This table gives calculated elastic constant C33 and formation energy for 9 crystals of four elements. The calculations used PBE and were run in the unnamed plane-wave code.

```
crystal,C33 (GPa),formation energy (eV/atom)
ScAl3Ga2N6 (P3m1),322,-1.058
ScAlGa2N4 (P-42m),220,-0.892
Al2Ga2AsN3 (R3m),249,-0.520
Sc2Ni3Ru3C2 (P-4m2),346,-0.303
Li2TaNbO6 (R3),234,-2.639
ZrTi2Pb3O9 (P4mm),38,-2.351
KScNb2O6 (P4/mmm),401,-2.448
Y2ScAlN4 (I4/mmm),342,-1.342
HfTiSi2O8 (I-4m2),434,-2.935
```

The highest formation energy belongs to Sc2Ni3Ru3C2 (-0.303 eV/atom), the lowest formation energy to HfTiSi2O8 (-2.935 eV/atom). The elastic constant C33 and the formation energy show no clear relation in this table. Averaged over the 4 crystals that contain oxygen, the formation energy is -2.593 eV/atom. For the others it is -0.823 eV/atom.